In this example we look at 15 crystals of space group R-3 that contain selenium. For each of them the table gives the density and lattice parameter a, all calculated with PBEsol using GPAW 26.7.0.

<table>
<tr><th>crystal</th><th>density (g/cm³)</th><th>a (Å)</th></tr>
<tr><td>MgTiSe3</td><td>4.7</td><td>6.4798</td></tr>
<tr><td>AlInSe3</td><td>5.5</td><td>6.6237</td></tr>
<tr><td>IrRu3Se8</td><td>9.0</td><td>8.3865</td></tr>
<tr><td>Ir3Se8</td><td>9.5</td><td>8.4464</td></tr>
<tr><td>Pd3PtSe8</td><td>8.2</td><td>8.6697</td></tr>
<tr><td>PdPt3Se8</td><td>9.5</td><td>8.7081</td></tr>
<tr><td>LiBi6Se8</td><td>7.7</td><td>8.8886</td></tr>
<tr><td>Ta3Se8</td><td>7.6</td><td>9.1248</td></tr>
<tr><td>InMo6Se8</td><td>7.2</td><td>9.4226</td></tr>
<tr><td>Mo6SbSe8</td><td>7.4</td><td>9.4334</td></tr>
<tr><td>NaMo6Se8</td><td>6.8</td><td>9.4636</td></tr>
<tr><td>FeMo6Se8</td><td>7.4</td><td>9.4715</td></tr>
<tr><td>LiMo6Se8</td><td>6.9</td><td>9.4904</td></tr>
<tr><td>NiMo6Se8</td><td>7.4</td><td>9.5209</td></tr>
<tr><td>Sb3Se8</td><td>5.8</td><td>9.6330</td></tr>
</table>

Reading down the column, we find that the lattice parameter a is largest for Sb3Se8, at 9.6330 Å, and smallest for MgTiSe3, at 6.4798 Å. The density and the lattice parameter a do not seem to follow each other in any clear way for the crystals listed. If we separate the crystals that contain molybdenum from the others, we find a mean lattice parameter a of 9.4671 Å for these 6 and 8.3290 Å for the remaining ones.